Computed band gap and effective electron mass across crystals that contain nitrogen

For 8 crystals that contain nitrogen, band gap and effective electron mass were calculated with VASP 6.6.1 at the revTPSS level, and the results are collected below. The crystal structures used here had been relaxed beforehand with r2SCAN. As for the mean atomic mass, it is given by the formula rather than computed.

```
crystal,band gap (eV),mean atomic mass (u),electron mass (mₑ)
La3GeN3O2 (Fmm2),1.909,63,0.816
Si2PN3 (P2_1),2.072,22,0.527
LaHfNO2 (Pmma),1.259,73,0.494
Na3BN2 (P2_1/c),1.831,18,0.443
Sc3AlInN5 (Imm2),0.842,35,0.322
Si3As3N (P6_3/m),0.333,46,0.288
Cd3SiGe2N6 (C2/m),0.552,50,0.128
ScGaIn2N4 (C2/m),0.792,50,0.114
```

The largest effective electron mass in the table belongs to La3GeN3O2, at 0.816 mₑ, and the smallest to ScGaIn2N4, at 0.114 mₑ. As a rule, a larger band gap goes along with a larger effective electron mass in this table. For ScGaIn2N4 and Si3As3N, things go the other way: ScGaIn2N4 leads in band gap with 0.792 eV against 0.333 eV, but its effective electron mass is smaller, at 0.114 mₑ compared with 0.288 mₑ.